## Lattice parameter a, band gap and density for crystals of space group P-42m that contain tellurium

Given below: lattice parameter a, band gap and density of 6 crystals of space group P-42m that contain tellurium. All values were calculated with PBEsol, using Quantum ESPRESSO.

```
crystal      a (Å)  band gap (eV)  density (g/cm³)
Zn4Te2SeS   5.7950            0.9            5.384
Zn4TeSe2S   5.6728            1.0            5.262
Hg4Te2SeS   6.2756            0.0            7.867
ZnCdHg2Te4  6.4067            0.0            6.885
Mg4Te2SeS   6.1299            1.7            3.376
Li2AuAsTe4  6.2156            0.0            5.591
```

- Lattice parameter a: maximum 6.4067 Å (ZnCdHg2Te4), minimum 5.6728 Å (Zn4TeSe2S).
- In most cases, the crystal with the higher density also has the larger lattice parameter a.
- Counterexample: Zn4Te2SeS and Mg4Te2SeS. Density: 5.384 g/cm³ and 3.376 g/cm³. Lattice parameter a: 5.7950 Å and 6.1299 Å. So Zn4Te2SeS has the higher density and yet the smaller lattice parameter a.
- Mean lattice parameter a: 5.9582 Å for the 3 crystals that contain zinc, 6.2070 Å for the rest.